**Table of mean nearest-neighbour distance and density for crystals of space group P6/mmm**

The mean nearest-neighbour distance and density were calculated for 9 crystals of space group P6/mmm. The method is PBEsol. The program is VASP. The calculations do not give the mean atomic mass. The formula does.

```
crystal     mean atomic mass (u)  mean nearest-neighbour distance (Å)  density (g/cm³)
LiHg2                      136.0                               2.8839            10.90
LuRe6Sn6                   154.2                               2.8089            13.88
IrSn                       155.5                               2.7203            13.16
BaScIr6Si4                 120.7                               2.5479            12.19
BaAl9Fe2                    41.0                               2.5162             3.84
CdCo6Ge6                    69.4                               2.4284             8.91
CoGe                        65.8                               2.3950             8.18
LuCo4B                      70.3                               2.2124            10.09
Mg2AlB6                     15.6                               1.9761             2.86
```

The mean nearest-neighbour distance and the mean atomic mass tend to rise together. A larger mean nearest-neighbour distance mostly goes with a higher mean atomic mass. The tendency does not hold for BaAl9Fe2 and LuCo4B. The mean nearest-neighbour distance of BaAl9Fe2 is larger (2.5162 Å, against 2.2124 Å for LuCo4B). Its mean atomic mass is lower (41.0 u, against 70.3 u). Compare BaScIr6Si4 (mean nearest-neighbour distance 2.5479 Å) with BaAl9Fe2 (mean nearest-neighbour distance 2.5162 Å). The mean nearest-neighbour distance is nearly the same. The mean atomic mass is not: 120.7 u against 41.0 u.